For 18 crystals that contain osmium, the net spin moment per atom, formation energy and volume per atom were calculated with PBE+U. The calculations were performed with VASP 6.6.1, and the results are collected in the table. The column for the mean atomic mass contains no calculated results, since this quantity is determined by the formula.

```
crystal               net moment per atom (μB)  formation energy (eV/atom)  volume per atom (Å³)  mean atomic mass (u)
Ca2FeOsO6 (P2_1/c)                       0.200                       -2.37                 11.69                    42
CrOsO5 (C2/c)                            0.000                       -1.58                 16.00                    46
GaNi2OsO6 (P2_1/c)                       0.000                       -1.43                 10.29                    47
Mn2Os2O9 (Fdd2)                          0.000                       -1.52                 13.07                    49
VFeOs2O8 (Cmcm)                          0.405                       -1.73                 10.86                    51
Sr2MnOsO6 (I4/m)                         0.300                       -2.42                 13.10                    52
FeOsO4 (C2/m)                            0.631                       -1.53                 10.93                    52
Co2Os2O7 (Fd-3m)                         0.362                       -1.26                 11.35                    55
La5MnOs3O16 (P-1)                        0.084                       -2.80                 13.28                    63
VAg4OsO6 (C2)                            0.328                       -1.06                 14.12                    64
Eu2Al2Ga6Os (P4/mmm)                     0.000                       -0.23                 20.16                    88
EuGa10Os2 (Cmcm)                         0.000                       -0.22                 17.34                    95
Eu2GaOs5Si8 (I4/mmm)                     0.877                       -0.16                 15.59                    97
Eu2Fe3Os (P6_3/mmc)                      1.130                        0.32                 18.11                   110
EuOs2C2 (Fddd)                           1.398                        0.15                 14.48                   111
GdOs2C2 (Fddd)                           1.459                        0.08                 14.13                   112
GdAlOs2C (Cmcm)                          1.439                       -0.30                 16.22                   115
Eu2Tl10Os3 (P4/mbm)                      0.930                        0.39                 24.56                   195
```

In general, a larger net spin moment per atom is accompanied by a higher mean atomic mass. This trend is not followed by VFeOs2O8 and EuGa10Os2. For VFeOs2O8, the net spin moment per atom is 0.405 μB and the mean atomic mass is 51 u, while for EuGa10Os2 they are 0.000 μB and 95 u. Thus the net spin moment per atom of VFeOs2O8 is larger, but its mean atomic mass is lower. A further exception is found for Sr2MnOsO6 and Eu2Al2Ga6Os: Sr2MnOsO6 has the larger net spin moment per atom of the two (0.300 μB against 0.000 μB), yet its mean atomic mass (52 u) is lower than that of Eu2Al2Ga6Os (88 u).